The table below lists change in volume per atom and distance to the site's neighbours for 13 point defects in crystals that contain titanium, all calculated with MACE-MPA-0 in MACE.

```json
[
  {"crystal": "TiNbN2", "crystal structure": "I4_1/amd", "defect": "25% S", "change in volume (%)": 19.304, "mean distance to neighbours (Å)": 2.468},
  {"crystal": "Ba2ZrTiO6", "crystal structure": "Fm-3m", "defect": "16.7% N", "change in volume (%)": 4.382, "mean distance to neighbours (Å)": 2.162},
  {"crystal": "Ti3AlC", "crystal structure": "Pm-3m", "defect": "25% Pb", "change in volume (%)": 2.072, "mean distance to neighbours (Å)": 3.002},
  {"crystal": "Ti3NbSi8", "crystal structure": "Amm2", "defect": "12.5% As", "change in volume (%)": 1.680, "mean distance to neighbours (Å)": 2.640},
  {"crystal": "Ti2Ta3Nb2C7", "crystal structure": "R3m", "defect": "14.3% B", "change in volume (%)": 1.552, "mean distance to neighbours (Å)": 2.279},
  {"crystal": "Ti", "crystal structure": "hcp", "defect": "La-doped, cell of 36 atoms", "change in volume (%)": 1.316, "mean distance to neighbours (Å)": 2.996},
  {"crystal": "Zr2TiN3", "crystal structure": "Immm", "defect": "16.7% O", "change in volume (%)": 1.020, "mean distance to neighbours (Å)": 2.358},
  {"crystal": "Ti4AlSi3", "crystal structure": "I4/mmm", "defect": "6.25% Ta", "change in volume (%)": 0.459, "mean distance to neighbours (Å)": 2.760},
  {"crystal": "Ti4Bi2O11", "crystal structure": "C2/m", "defect": "Sb-doped, cell of 34 atoms", "change in volume (%)": 0.316, "mean distance to neighbours (Å)": 2.343},
  {"crystal": "Hf2TiN3", "crystal structure": "Immm", "defect": "O-doped, cell of 30 atoms", "change in volume (%)": 0.234, "mean distance to neighbours (Å)": 2.314},
  {"crystal": "Ti5Sn3", "crystal structure": "P6_3/mcm", "defect": "Sb-doped, cell of 32 atoms", "change in volume (%)": -0.221, "mean distance to neighbours (Å)": 2.930},
  {"crystal": "TiAlCu6", "crystal structure": "Pmm2", "defect": "Si-doped, cell of 32 atoms", "change in volume (%)": -0.501, "mean distance to neighbours (Å)": 2.595},
  {"crystal": "Ti2N", "crystal structure": "I4_1/amd", "defect": "25% V", "change in volume (%)": -4.404, "mean distance to neighbours (Å)": 2.027}
]
```

For Ti2N with 25% V the change in volume per atom is -4.404 %, the smallest in the set, whereas TiNbN2 with 25% S reaches 19.304 %, the largest. Comparing change in volume per atom with distance to the site's neighbours across the table, I don't see a clear pattern. Splitting the table, the 3 crystals that contain niobium average 7.512 % in change in volume per atom, and the others 0.467 %.